Exercise: maximum zone-centre phonon frequency without LO shift, minimum optical phonon frequency and density across crystals that contain titanium

The table below lists the calculated maximum zone-centre phonon frequency without LO shift, minimum optical phonon frequency and density of 14 crystals that contain titanium, obtained with PET-MAD-S 1.6 in UPET.

| crystal | max. phonon at Γ, no LO shift (cm⁻¹) | min. optical phonon at Γ (cm⁻¹) | density (g/cm³) |
|---|---|---|---|
| Zr2TiNbSi4 (Pmmm) | 363.53 | −115.7 | 5.416 |
| SrTiO3 (I4/mcm) | 816.00 | −78.2 | 5.117 |
| Ti4Mo2CN (P-3m1) | 625.61 | −48.2 | 6.394 |
| TiPt3Si4 (Pm) | 395.18 | 54.5 | 10.170 |
| Ba3TiSn2O9 (P-3m1) | 746.09 | 100.8 | 6.822 |
| ZrTiO4 (P2/c) | 795.74 | 108.2 | 4.372 |
| Ti3Al4Mo3 (Amm2) | 514.90 | 116.3 | 5.655 |
| TiCrRu2O8 (P2/m) | 773.75 | 121.7 | 5.890 |
| HfTiW2Mo2 (Imm2) | 326.05 | 129.6 | 12.430 |
| TiNb2MoN4 (P3m1) | 567.47 | 129.8 | 7.715 |
| ZrHfTi2N4 (Pmm2) | 681.95 | 155.9 | 8.202 |
| TiWCN (R3m) | 663.34 | 166.7 | 10.608 |
| TiRe (Cmmm) | 262.06 | 200.7 | 12.778 |
| TiB2 (P6/mmm) | 807.54 | 492.5 | 4.502 |

Next, set maximum zone-centre phonon frequency without LO shift against density. On the whole, the crystals with a higher maximum zone-centre phonon frequency without LO shift are those with a lower density. Compare ZrHfTi2N4 with Zr2TiNbSi4. With 681.95 cm⁻¹ against 363.53 cm⁻¹, ZrHfTi2N4 has the higher maximum zone-centre phonon frequency without LO shift, and still its density is higher: 8.202 g/cm³ against 5.416 g/cm³. Before reading the table further, recall the convention: a phonon frequency listed as negative is imaginary. Such a frequency tells us that this form of the structure is not stable.